This section turns to 10 crystals that contain selenium, whose minimum direct gap and effective hole mass were computed with GLLB-SC as implemented in GPAW and are listed in the table that follows. Before these calculations were carried out, the crystal structures had been relaxed with a different method, rev-vdW-DF2. It should be kept in mind that the mean atomic mass is determined by the formula and is not an outcome of the calculations.

```
crystal      structure  mean atomic mass (u)  minimum direct gap (eV)  hole mass (mₑ)
PdSeO3          P2_1/m                  46.7                    2.495           2.394
Mo2SeS3             Cm                  61.2                    1.856           0.830
Mo2SeS3         P2_1/m                  61.2                    1.740           0.856
GeSnSeS         P2_1/m                  75.6                    1.560           0.294
ZnPbSe2           P3m1                 107.6                    1.555           0.592
HgPbSe2            R3m                 141.4                    1.345           0.812
Mo4Te5Se3           Pm                 104.9                    1.220           1.455
Mo4Te7Se            Pm                 113.0                    1.162           2.190
Ge2TeSe         Pmc2_1                  88.0                    0.837           0.310
GeBi2Sb2Se7      P-3m1                 107.2                    0.431           0.157
```

Within this set, PdSeO3 has the largest minimum direct gap, at 2.495 eV, whereas GeBi2Sb2Se7 has the smallest minimum direct gap, at 0.431 eV. Broadly speaking, the mean atomic mass falls as the minimum direct gap rises in this set, so that crystals with a larger minimum direct gap mostly show a lower mean atomic mass. The comparison between ZnPbSe2 and Ge2TeSe does not fit this picture. The minimum direct gap of ZnPbSe2 is 1.555 eV, larger than the 0.837 eV of Ge2TeSe, but the mean atomic mass of ZnPbSe2 is higher, at 107.6 u compared with 88.0 u. Averaging the minimum direct gap separately gives 0.943 eV for the 3 crystals that contain germanium and 1.625 eV for the rest of the table.